## Calculated maximum gap near the Fermi level and maximum atomic spin moment for point defects in crystals that contain magnesium

Calculated values of maximum gap near the Fermi level and maximum atomic spin moment follow for 11 point defects in crystals that contain magnesium. Method: HSE06. Program: VASP. All geometries come from a prior relaxation with PBEsol.

| crystal | crystal structure | defect | max. gap near the Fermi level (eV) | max. spin moment of an atom (μB) |
|---|---|---|---|---|
| MgZnCd2O4 | P3m1 | Zn vacancy, cell of 31 atoms | 0.704 | 0.466 |
| MgCdTe2 | P3m1 | Mg vacancy, cell of 35 atoms | 1.822 | 0.189 |
| Mg2ZnO3 | P-3m1 | Ag-doped, cell of 24 atoms | 2.617 | 0.408 |
| MgTe | Imm2 | Bi-doped, +0.5% biaxial strain in the (110) plane, cell of 32 atoms | 1.853 | 0.315 |
| Mg3CdF8 | Cmcm | Na-doped, cell of 24 atoms | 6.803 | 0.179 |
| MgSc2O4 | spinel | Sc vacancy, cell of 27 atoms | 3.888 | 0.504 |
| MgSiN2 | I-42d | 12.5% Al | 4.425 | 0.105 |
| MgAl2H8 | – | Pb-doped, sheet, cell of 44 atoms | 3.437 | 0.148 |
| Mg3SbAs | Pm | Sn-doped, cell of 30 atoms | 0.326 | 0.261 |
| SrMg2Sb2 | P-3m1 | close pair of Al dopants, cell of 30 atoms | 1.018 | 0.000 |
| Mg3As2 | P4_2/nmc | As vacancy (site 1 of 3), cell of 39 atoms | 0.538 | 0.032 |

The Sc vacancy in MgSc2O4 has the largest maximum atomic spin moment in the table, at 0.504 μB. SrMg2Sb2 (close pair of Al dopants) has the smallest, at 0.000 μB. Knowing the maximum gap near the Fermi level of a crystal in this table does not help predict its maximum atomic spin moment. The 3 crystals that contain oxygen have a mean maximum atomic spin moment of 0.459 μB. The others average 0.154 μB.